### Sheets that contain bismuth: energy above the bulk and mean nearest-neighbour distance

Using UPET 0.3.1 at the PET-MAD-S 1.6+D3(BJ) level, the energy above the bulk and mean nearest-neighbour distance were obtained for 15 sheets that contain bismuth. They are listed below.

```
crystal	form	energy above the bulk (J/m²)	mean nearest-neighbour distance (Å)
AgBiPCl	single layer	0.84	2.6225
Bi2S2O	single layer	0.59	2.4903
Bi2BrClO2	2 layers	0.40	2.5830
InBiSe3	single layer	0.38	2.7869
ZnBi2Se4	2 layers	0.38	2.7679
Bi2SbAsTe5Se	single layer	0.35	2.9350
BiSb5Te9	single layer	0.35	3.0209
BiSb3Te3S3	single layer	0.34	2.6534
ScBiSb2Te3Se3	2 layers	0.34	2.8111
Bi2Te2S	single layer	0.34	3.0140
BiSb3Te2Se4	3 layers	0.33	2.8422
Bi5SbTe9	single layer	0.33	3.0569
Bi3SbTe3S3	single layer	0.32	2.8725
GeBiTe3	4 layers	0.30	2.6718
AgBiP2Se6	single layer	0.30	2.3339
```

No clear link between the mean nearest-neighbour distance and the energy above the bulk can be seen here. Splitting the table, the 9 crystals that contain tellurium average 0.33 J/m² in energy above the bulk, while the others average 0.48 J/m².